Calculated longitudinal speed of sound, density and volume per atom for a set of crystals that contain germanium

The longitudinal speed of sound, density and volume per atom of 18 crystals that contain germanium were determined by rigid-ion Morse calculations in LAMMPS and are presented below.

```
crystal	longitudinal speed of sound (km/s)	density (g/cm³)	volume per atom (Å³)
GeO2 (R32)	5.03	2.857	20.3
MgZnGeO4 (Cm)	5.61	4.484	12.0
Zn2GeO4 (I-42d)	5.89	5.265	12.0
ZnGe2O5 (P-1)	5.92	5.707	10.6
Li2Sc2SiGe3O12 (P1)	6.78	3.740	12.0
CaMgGe4O10 (P1)	7.07	4.748	11.3
Si3Ge2O10 (Imm2)	7.39	1.811	23.8
Sr2SiGeO6 (Pmma)	7.72	5.700	10.8
ZrGeO4 (P4/nbm)	7.99	6.074	10.4
Mg2Si2GeO8 (C2/m)	8.15	3.730	10.5
GeO2 (Pa-3)	8.41	6.487	8.9
Ti2GeSnO8 (P-1)	8.74	5.447	10.5
Zr4GeO10 (R-3m)	8.77	6.219	10.6
SiGe2SnO8 (C2/c)	8.80	5.978	9.7
SiGe2SnO8 (Cmmm)	8.82	5.966	9.7
Si2GeSnO8 (Pmmm)	9.13	5.487	9.5
Ti2SiGeO8 (Immm)	9.78	4.649	9.7
Si3GeO8 (C2/m)	10.37	4.578	8.6
```

Among the crystals considered, Si3GeO8 has the highest longitudinal speed of sound (10.37 km/s), while GeO2 (R32) has the lowest (5.03 km/s). Crystals with a higher longitudinal speed of sound tend to have a smaller volume per atom.

A counterexample is given by Zr4GeO10 and ZrGeO4. With a longitudinal speed of sound of 8.77 km/s, Zr4GeO10 exceeds ZrGeO4 (7.99 km/s) in this respect, but its volume per atom, 10.6 Å³, is larger than the 10.4 Å³ found for ZrGeO4. Similarly, Si3Ge2O10 and MgZnGeO4 depart from the trend: although the longitudinal speed of sound of Si3Ge2O10 is higher (7.39 km/s compared with 5.61 km/s), its volume per atom is larger (23.8 Å³ versus 12.0 Å³). Crystals that contain zinc, 3 in number, show a mean longitudinal speed of sound of 5.81 km/s, whereas the others show a mean of 8.20 km/s.